For 8 crystals of space group R3m, the table gives the elastic constant C11, elastic constant C13 and maximum zone-centre phonon frequency without LO shift, all calculated in MACE at the MACE-MPA-0 level.

```
crystal      C11 (GPa)  C13 (GPa)  max. phonon at Γ, no LO shift (cm⁻¹)
Fe4CoNi3           257       94.6                                 253.4
MgAlGaSe4           68       19.4                                 339.8
Al2In3As2P3        118       40.5                                 409.0
ZnSnTeC             79       42.8                                 443.7
Mg2ZnBeTe4          71       28.6                                 478.5
ZrHf4C4O           495      143.0                                 660.5
ZrHfPb2O6          232       78.0                                 755.1
CdCu3SiSnO8        178       94.7                                 935.9
```

There is a general tendency here: the elastic constant C13 is mostly higher where the elastic constant C11 is higher. Fe4CoNi3 and CdCu3SiSnO8 go against the trend. With 257 GPa against 178 GPa, Fe4CoNi3 has the higher elastic constant C11, yet its elastic constant C13 of 94.6 GPa is lower than the 94.7 GPa of CdCu3SiSnO8. The elastic constant C11 ranges from 68 GPa for MgAlGaSe4 up to 495 GPa for ZrHf4C4O.